**Summary of mean nearest-neighbour distance, elastic constant C11 and density in crystals that contain manganese**

PET-OMat-S calculations in UPET 0.3.1 give the mean nearest-neighbour distance, elastic constant C11 and density shown below for 17 crystals that contain manganese. The mean atomic mass is not a calculated result but follows from the formula.

| crystal | structure | mean nearest-neighbour distance (Å) | C11 (GPa) | density (g/cm³) | mean atomic mass (u) |
|---|---|---|---|---|---|
| Y2MnFeO6 | P-6m2 | 2.02 | 230.72 | 4.9 | 38 |
| Mn2Al2GaSi | P4mm | 2.49 | 183.25 | 5.0 | 44 |
| Mn6AlNiC2 | P4/mmm | 2.06 | 270.02 | 6.6 | 44 |
| Mn3Al2Co3 | P-4m2 | 2.55 | 89.92 | 6.7 | 49 |
| Mn2GaCoN | P4/mmm | 2.04 | 318.24 | 7.8 | 51 |
| Mn2ZnAl | P4/mmm | 2.62 | 218.32 | 6.3 | 51 |
| Ba2MnMoO6 | Fm-3m | 2.17 | 178.50 | 6.1 | 52 |
| NaLiTa3MnO8 | R3m | 2.07 | 95.09 | 7.2 | 54 |
| MnFe2Co7 | P3m1 | 2.46 | 226.93 | 9.0 | 58 |
| MnCo3 | Cu3Au type | 2.44 | 225.28 | 9.3 | 58 |
| Mn3FeCo12 | P4/mmm | 2.43 | 266.52 | 9.4 | 58 |
| Mn2NiCu | R3m | 2.44 | 317.78 | 8.7 | 58 |
| MnGaNi2 | Heusler | 2.51 | 148.34 | 8.3 | 61 |
| MnAlPtSn | F-43m | 2.83 | 61.45 | 9.4 | 99 |
| MnBe3Au3Hg | R3 | 2.46 | 121.57 | 12.4 | 109 |
| MnWSb2 | P-3m1 | 2.77 | 71.21 | 9.5 | 121 |
| Mn3Ir3Sn2 | P4mm | 2.68 | 179.84 | 13.1 | 122 |

Where the mean nearest-neighbour distance is larger, the elastic constant C11 is usually lower. Compared with NaLiTa3MnO8, Mn2ZnAl has a larger mean nearest-neighbour distance (2.62 Å, 2.07 Å) and still a higher elastic constant C11 (218.32 GPa, 95.09 GPa). MnFe2Co7 is another exception: its mean nearest-neighbour distance is larger than that of Ba2MnMoO6 (2.46 Å against 2.17 Å), yet its elastic constant C11 is higher (226.93 GPa against 178.50 GPa).